Using GPAW with LDA, I calculated the surface energy and mean nearest-neighbour distance of 6 films with (110) faces that contain silver, and these are the values.

| crystal | crystal structure | film | surface energy (J/m²) | mean nearest-neighbour distance (Å) |
|---|---|---|---|---|
| Ag(110) | fcc | 4.2 Å | 1.39 | 2.73 |
| Al2CuAg(110) | P4mm | 4.0 Å | 1.30 | 2.57 |
| Cu3AgO2(110) | Cmce | 8.7 Å | 1.12 | 1.88 |
| Li2AgPd(110) | Heusler | 4.2 Å | 0.94 | 2.63 |
| Li2AgSn(110) | Heusler | 4.5 Å | 0.63 | 2.76 |
| AgGaS2(110) | I-42d | 7.9 Å | 0.55 | 2.29 |

The highest surface energy I found is that of Ag(110) (1.39 J/m²). The lowest surface energy is that of AgGaS2(110) (0.55 J/m²). In this table I see no clear relation between the mean nearest-neighbour distance and the surface energy. For Ag(110) the mean nearest-neighbour distance is 2.73 Å and the surface energy 1.39 J/m². For Li2AgSn(110) the mean nearest-neighbour distance is similar at 2.76 Å, but the surface energy is clearly different at 0.63 J/m².